## Computed band gap and surface energy for films that contain caesium

The table lists the band gap and surface energy of 10 films that contain caesium, calculated with PBE in GPAW.

<table>
<tr><th>crystal</th><th>crystal structure</th><th>film</th><th>band gap (eV)</th><th>surface energy (J/m²)</th></tr>
<tr><td>CsRbLu2Se4(010)</td><td>C2/m</td><td>4.2 Å</td><td>2.49</td><td>0.271</td></tr>
<tr><td>CsRb(100)</td><td>P4/mmm</td><td>13.9 Å</td><td>0.00</td><td>0.078</td></tr>
<tr><td>CsGaS2(001)</td><td>C2/c</td><td>11.0 Å</td><td>2.65</td><td>0.362</td></tr>
<tr><td>Cs2GeF6(110)</td><td>Fm-3m</td><td>9.7 Å</td><td>5.81</td><td>0.137</td></tr>
<tr><td>Cs2TeCl6(111)</td><td>Fm-3m</td><td>6.2 Å</td><td>2.85</td><td>0.050</td></tr>
<tr><td>CsMn2P2(101)</td><td>I4/mmm</td><td>3.7 Å</td><td>0.00</td><td>0.786</td></tr>
<tr><td>Cs2CdCl4(100)</td><td>I4/mmm</td><td>8.1 Å</td><td>3.03</td><td>0.153</td></tr>
<tr><td>Cs6IClO2(11-20)</td><td>P-6m2</td><td>16.2 Å</td><td>1.24</td><td>0.058</td></tr>
<tr><td>CsGeBr3(11-20)</td><td>R3m</td><td>4.0 Å</td><td>2.94</td><td>0.068</td></tr>
<tr><td>Cs2PdC2(11-20)</td><td>P-3m1</td><td>5.8 Å</td><td>0.81</td><td>0.138</td></tr>
</table>

The highest surface energy belongs to CsMn2P2(101) (0.786 J/m²). The lowest belongs to Cs2TeCl6(111) (0.050 J/m²). A plot of the surface energy against the band gap would show no clear trend for this set.